Using optB88-vdW in CP2K, the mean nearest-neighbour distance and density were calculated for 10 crystals that contain silver, and the results are tabulated below.

```
crystal             mean nearest-neighbour distance (Å)  density (g/cm³)
Cs2InAgCl6 (Fm-3m)                                2.811            3.961
Cs2AgBiCl6 (Fm-3m)                                2.927            4.121
AlAgS2 (P3m1)                                     2.428            4.404
AlCd2AgSe4 (I-42m)                                2.524            5.056
InCd2AgSe4 (I-42m)                                2.667            5.326
AgPN2 (I-42d)                                     1.847            6.128
Al5AgWMo (P4/mmm)                                 2.741            6.893
GaAgO2 (R-3m)                                     2.052            6.924
CdAg (CsCl type)                                  2.953            9.223
AgPt2 (I4/mmm)                                    2.797           16.754
```

The density of AgPt2 is the highest in the table, at 16.754 g/cm³, and that of Cs2InAgCl6 the lowest, at 3.961 g/cm³. The data show no evident relation between the density and the mean nearest-neighbour distance.